# Table of mean nearest-neighbour distance and density of states at the Fermi level for films that contain titanium

Below you'll find 8 films that contain titanium with their mean nearest-neighbour distance and density of states at the Fermi level. These are calculated values. The method was PBE, run in the unnamed code.

```
crystal          crystal structure                     film  mean nearest-neighbour distance (Å)  DOS at the Fermi level (states/eV per atom)
Ti2NiSn(100)                  Ama2                    9.1 Å                                2.562                                        1.071
TiSi2(010)                    Immm                    5.1 Å                                2.600                                        0.853
MgTiTlAg(110)                F-43m                    4.8 Å                                2.802                                        0.767
TiW3Si3Ge2(110)                  –  14 Å, Ti at the surface                                2.598                                        0.708
TiFe2Co3(110)                    –  12 Å, Ti at the surface                                2.433                                        0.627
TiWO4(001)                 P-42_1m                   11.6 Å                                1.929                                        0.514
ZrTi2N3(010)                  Immm                    8.8 Å                                2.095                                        0.480
TiGe(0001)                P6_3/mmc                   15.2 Å                                2.526                                        0.467
```

The density of states at the Fermi level of Ti2NiSn(100) is the highest here, 1.071 states/eV per atom. The density of states at the Fermi level of TiGe(0001) is the lowest, 0.467 states/eV per atom. Crystals with a higher density of states at the Fermi level mostly have a larger mean nearest-neighbour distance as well. It is a tendency, not a strict rule. Compare Ti2NiSn(100) with MgTiTlAg(110). Ti2NiSn(100) has the higher density of states at the Fermi level of the two, 1.071 states/eV per atom against 0.767 states/eV per atom. Its mean nearest-neighbour distance is still smaller, 2.562 Å against 2.802 Å. TiWO4(001) and TiGe(0001) form a further exception. TiWO4(001) has 0.514 states/eV per atom for its density of states at the Fermi level and TiGe(0001) has 0.467 states/eV per atom, so the density of states at the Fermi level of TiWO4(001) is higher. Even so, TiWO4(001) has a mean nearest-neighbour distance of 1.929 Å, which is smaller than the 2.526 Å of TiGe(0001).